The table below lists the lattice parameter b and lattice parameter c of 8 crystals of space group Fddd that contain oxygen, as they were calculated with PBE in Quantum ESPRESSO 7.5.

```
crystal   b (Å)  c (Å)
AuHO      8.224   9.66
LaHO      9.514  11.56
ScHO      8.037   9.94
Cr2SiO4   9.974  11.07
Na2SO4    9.968  12.50
InHO      7.787  10.06
Na2SeO4  10.343  12.80
YHO       8.733  10.74
```

Of all the crystals listed, Na2SeO4 had the largest lattice parameter b and InHO the smallest. As a tendency, the lattice parameter b increased along with the lattice parameter c across the table. An exception was found in InHO and AuHO. Although the lattice parameter c was larger for InHO (10.06 Å) than for AuHO (9.66 Å), the lattice parameter b of InHO was smaller: 7.787 Å against 8.224 Å.